# Formation energy and volume per atom across a set of crystals of three elements

For this report, 18 crystals of three elements were studied. Their formation energy and volume per atom, as calculated with MACE-MPA-0 in MACE, are shown in the table. The mean atomic mass does not come from the calculations, since it is fixed by the chemical formula.

| crystal | structure | formation energy (eV/atom) | mean atomic mass (u) | volume per atom (Å³) |
|---|---|---|---|---|
| GeSnC2 | R3m | 0.6713 | 53.84 | 15.077 |
| Mg2In3As3 | P4mm | 0.0038 | 77.23 | 22.838 |
| V3Mn3Sn2 | Pm | -0.0172 | 69.38 | 14.889 |
| GaInSb2 | R3m | -0.1265 | 107.02 | 32.966 |
| Al3InAs4 | I4/mmm | -0.1346 | 61.93 | 19.790 |
| Al4GaSb5 | Imm2 | -0.1689 | 78.65 | 29.887 |
| GaInP2 | Cm | -0.3021 | 61.62 | 23.769 |
| Ga5InAs6 | Cm | -0.3215 | 76.08 | 24.666 |
| MnPtP | P-62m | -0.4269 | 93.66 | 14.457 |
| HfMnB | P-62m | -0.6064 | 81.41 | 12.030 |
| MgGeN2 | Pna2_1 | -0.6452 | 31.24 | 12.201 |
| ZrSi2N4 | Cc | -1.0559 | 29.06 | 11.046 |
| MgSnO2 | Pm | -1.9378 | 43.75 | 16.800 |
| MgZnO2 | Imma | -2.1386 | 30.42 | 9.919 |
| Mg3CuO4 | C2/m | -2.2231 | 25.06 | 9.686 |
| Mg2ZnO3 | P3m1 | -2.3662 | 27.00 | 12.220 |
| Sc2ZnO4 | spinel | -3.0595 | 31.33 | 12.249 |
| Sr3Zr2O7 | I4/mmm | -3.2780 | 46.44 | 15.455 |

There is a general tendency for the volume per atom and the mean atomic mass to rise together, so a larger volume per atom usually comes with a higher mean atomic mass. An exception is MgSnO2: its volume per atom is larger than that of HfMnB (16.800 Å³ against 12.030 Å³), yet its mean atomic mass is lower (43.75 u against 81.41 u).

Taking only the 4 crystals that contain gallium, the mean volume per atom comes out as 27.822 Å³, compared with 14.190 Å³ for the remaining ones. Although the volume per atom of HfMnB (12.030 Å³) is almost equal to that of Sc2ZnO4 (12.249 Å³), the mean atomic mass differs clearly: 81.41 u against 31.33 u.